This table holds net spin moment per atom and band gap of 6 films that contain sodium. Each value is an r2SCAN result from VASP.

| crystal | crystal structure | film | net moment per atom (μB) | band gap (eV) |
|---|---|---|---|---|
| NaCrSe2(11-20) | R-3m | 5.5 Å | 0.75 | 0.00 |
| NaCrS2(11-20) | R-3m | 5.3 Å | 0.58 | 0.15 |
| NaNiO2(100) | C2/m | 5.0 Å | 0.25 | 0.32 |
| NaMoF6(001) | Fm-3m | 4.2 Å | 0.12 | 0.69 |
| Rb2NaCoF6(110) | Fm-3m | 6.1 Å | 0.40 | 1.03 |
| Na2CuF4(010) | P2_1/c | 13.8 Å | 0.14 | 1.65 |

0.75 μB for NaCrSe2(11-20) is the largest net spin moment per atom listed. The smallest is 0.12 μB, for NaMoF6(001). Sorting by net spin moment per atom brings out an inverse trend. A larger net spin moment per atom generally means a smaller band gap.

Rb2NaCoF6(110) and NaNiO2(100) go against this. Rb2NaCoF6(110) has the larger net spin moment per atom (0.40 μB against 0.25 μB), yet its band gap is larger: 1.03 eV against 0.32 eV. Mean net spin moment per atom: 0.22 μB for the 3 crystals that contain fluorine, 0.53 μB for the others.